## A table of minimum optical phonon frequency and Debye temperature for crystals that contain tungsten

In this example, tblite and GFN1-xTB were used to calculate the minimum optical phonon frequency and Debye temperature for 9 crystals that contain tungsten, and the results are collected in the table below.

```
crystal	structure	min. optical phonon at Γ (cm⁻¹)	elastic Debye temperature (K)
NbW6	C2/m	86	377
TaW7	Cmmm	41	360
NbW6	Fmmm	44	366
HfW3Se8	P1	60	195
Ir7W	Fm-3m	62	331
Rh7W	Fm-3m	93	382
AgW3S3	P6_3/m	24	213
LiW6Se8	R-3	-84	192
TaW7	P2/m	76	377
```

Next, compare Debye temperature and minimum optical phonon frequency. In this table, a higher Debye temperature usually goes along with a higher minimum optical phonon frequency. Exceptions do occur, such as TaW7 (Cmmm) compared with HfW3Se8. With 360 K against 195 K, TaW7 (Cmmm) has the higher Debye temperature, but its minimum optical phonon frequency (41 cm⁻¹) is lower than that of HfW3Se8 (60 cm⁻¹). Compare HfW3Se8 and LiW6Se8: their Debye temperature is nearly the same (195 K and 192 K), but their minimum optical phonon frequency differs clearly (60 cm⁻¹ and -84 cm⁻¹). Here is a simple rule for reading the table: a negative phonon frequency is really an imaginary one. If such a value appears, the structure is not stable in this form.